For 6 crystals of two elements, the table gives formation energy, maximum zone-centre phonon frequency without LO shift and density. The values come from rev-vdW-DF2 calculations run in CP2K 2026.2. The mean atomic mass follows directly from each formula and is not a result of the calculations.

| crystal | formation energy (eV/atom) | max. phonon at Γ, no LO shift (cm⁻¹) | density (g/cm³) | mean atomic mass (u) |
|---|---|---|---|---|
| TiS3 (P2_1/m) | −1.243 | 539.0 | 3.248 | 36 |
| WTe2 (P6_3/mmc) | 0.024 | 235.1 | 9.152 | 146 |
| NbAl (Cmmm) | −0.284 | 311.9 | 5.899 | 60 |
| RuSb2 (Pnnm) | −0.091 | 232.2 | 8.526 | 115 |
| Sn3N4 (I-43d) | 0.314 | 666.5 | 6.336 | 59 |
| PdTe (NiAs type) | −0.271 | 165.1 | 8.704 | 117 |

The highest maximum zone-centre phonon frequency without LO shift in the table belongs to Sn3N4, at 666.5 cm⁻¹, and the lowest to PdTe, at 165.1 cm⁻¹. As a rule, the entries with a higher maximum zone-centre phonon frequency without LO shift are those with a lower mean atomic mass. Compare WTe2 with RuSb2. WTe2 has the higher maximum zone-centre phonon frequency without LO shift, 235.1 cm⁻¹ against 232.2 cm⁻¹, and still its mean atomic mass of 146 u is higher than the 115 u of RuSb2.